I ran PET-OMAD-S calculations in UPET 0.3.1 on 12 crystals of four elements, and the table below collects their maximum zone-centre phonon frequency without LO shift, minimum optical phonon frequency and volume per atom. Unlike the other columns, the mean atomic mass follows from the formula alone.

| crystal | structure | max. phonon at Γ, no LO shift (cm⁻¹) | min. optical phonon at Γ (cm⁻¹) | mean atomic mass (u) | volume per atom (Å³) |
|---|---|---|---|---|---|
| CdSnBiSb | R3m | 175.46 | 22.0 | 140.5 | 35.622 |
| LaZnGaPt | R3m | 197.08 | 94.6 | 117.3 | 20.741 |
| TaWSi2Ge2 | Cm | 358.16 | 131.8 | 94.4 | 14.633 |
| CaZrSi2Ge2 | Imm2 | 405.32 | 47.6 | 55.5 | 19.512 |
| Cs2TaBiS6 | Fm-3m | 409.47 | -74.9 | 84.8 | 27.144 |
| TaNbSiGe | Pmm2 | 412.33 | 76.3 | 93.6 | 16.138 |
| ZrTi2VSi4 | Pmm2 | 418.48 | 63.5 | 43.8 | 14.973 |
| TaNb3As2N2 | Cm | 507.71 | 134.5 | 79.7 | 13.805 |
| Ti2Nb3CN4 | Immm | 669.37 | 107.9 | 44.2 | 10.157 |
| TiTa2VC4 | P2/m | 727.71 | 108.2 | 63.6 | 10.150 |
| Si3Ge2PbC2 | Cm | 863.26 | -53.2 | 57.6 | 16.517 |
| GaB5As3N3 | Cm | 905.76 | 145.7 | 32.5 | 10.516 |

- The largest volume per atom in the table belongs to CdSnBiSb, at 35.622 Å³, and the smallest to TiTa2VC4, at 10.150 Å³.
- The volume per atom and the minimum optical phonon frequency tend to move in opposite directions in this table.
- LaZnGaPt and ZrTi2VSi4 do not fit the tendency. With 20.741 Å³ against 14.973 Å³, LaZnGaPt has the larger volume per atom, while its minimum optical phonon frequency of 94.6 cm⁻¹ is higher than the 63.5 cm⁻¹ of ZrTi2VSi4.
- Likewise, TaWSi2Ge2 and Ti2Nb3CN4 do not follow the pattern. The larger volume per atom belongs to TaWSi2Ge2 (14.633 Å³ vs. 10.157 Å³ for Ti2Nb3CN4), while the minimum optical phonon frequency of TaWSi2Ge2, 131.8 cm⁻¹, is higher than that of Ti2Nb3CN4, 107.9 cm⁻¹.
- The 3 crystals that contain nitrogen have a mean volume per atom of 11.493 Å³. The others average 19.492 Å³.

I report imaginary phonon frequencies with a minus sign. A structure that has one is not stable in the form shown.